### Maximum shift of a host atom and maximum gap near the Fermi level of point defects in crystals that contain selenium

We report here the maximum shift of a host atom and maximum gap near the Fermi level of 9 point defects in crystals that contain selenium, as calculated at the r2SCAN+D4 level in the unnamed plane-wave code.

```
crystal     crystal structure                                             defect  max. shift of a host atom (Å)  max. gap near the Fermi level (eV)
Al2Se5                   C2/m                  Se interstitial, cell of 36 atoms                          0.617                                 1.0
Cd5SeS4                   R3m                   S interstitial, cell of 31 atoms                          1.426                                 0.9
Zn3Cd2SeS4                R3m                  Se interstitial, cell of 41 atoms                          1.233                                 1.4
ZnCd5Se3S3               P3m1                  Li interstitial, cell of 49 atoms                          0.141                                 1.3
GaIn3TeSe3               P3m1                  Ga interstitial, cell of 33 atoms                          0.149                                 1.0
Ga8Se5S3                 P3m1                  Cu interstitial, cell of 49 atoms                          0.224                                 1.5
Zn2Cd2SeS3               P3m1  Cd-on-Zn antisite (site 3 of 4), cell of 48 atoms                          0.166                                 1.4
In4Te2SeS                P3m1                        S vacancy, cell of 31 atoms                          0.197                                 0.4
Cd2SeS                  I-42d                  He interstitial, cell of 41 atoms                          0.086                                 1.3
```

The S interstitial in Cd5SeS4 shows the largest maximum shift of a host atom (1.426 Å) and the He interstitial in Cd2SeS the smallest (0.086 Å). Within this set, the maximum gap near the Fermi level does not vary with the maximum shift of a host atom in any systematic way.